Films with (111) faces that contain chlorine: surface energy, band gap and electron affinity

We calculate the surface energy, band gap and electron affinity of 7 films with (111) faces that contain chlorine with r2SCAN in GPAW and collect the values in the table below.

<table>
<tr><th>crystal</th><th>crystal structure</th><th>film</th><th>surface energy (J/m²)</th><th>band gap (eV)</th><th>electron affinity (eV)</th></tr>
<tr><td>Rb2PdCl6(111)</td><td>Fm-3m</td><td>11.4 Å</td><td>0.101</td><td>1.629</td><td>5.407</td></tr>
<tr><td>Cs2TeCl6(111)</td><td>Fm-3m</td><td>18.1 Å</td><td>0.076</td><td>2.940</td><td>3.305</td></tr>
<tr><td>Rb2TeCl6(111)</td><td>Fm-3m</td><td>6.1 Å</td><td>0.074</td><td>2.946</td><td>3.350</td></tr>
<tr><td>Rb2SnCl6(111)</td><td>Fm-3m</td><td>11.7 Å</td><td>0.082</td><td>3.263</td><td>3.965</td></tr>
<tr><td>Cs2SnCl6(111)</td><td>Fm-3m</td><td>17.9 Å</td><td>0.083</td><td>3.297</td><td>3.826</td></tr>
<tr><td>CaCl2(111)</td><td>fluorite</td><td>3.8 Å</td><td>0.213</td><td>5.695</td><td>2.023</td></tr>
<tr><td>BaCl2(111)</td><td>fluorite</td><td>16.7 Å</td><td>0.207</td><td>6.051</td><td>1.385</td></tr>
</table>

Rb2PdCl6(111) shows the smallest band gap, 1.629 eV, and BaCl2(111) the largest, 6.051 eV. The table shows a tendency for the band gap to decrease as the electron affinity increases. Rb2SnCl6(111) breaks the pattern relative to Cs2TeCl6(111). Its electron affinity is larger (3.965 eV against 3.305 eV), and still its band gap is larger (3.263 eV against 2.940 eV).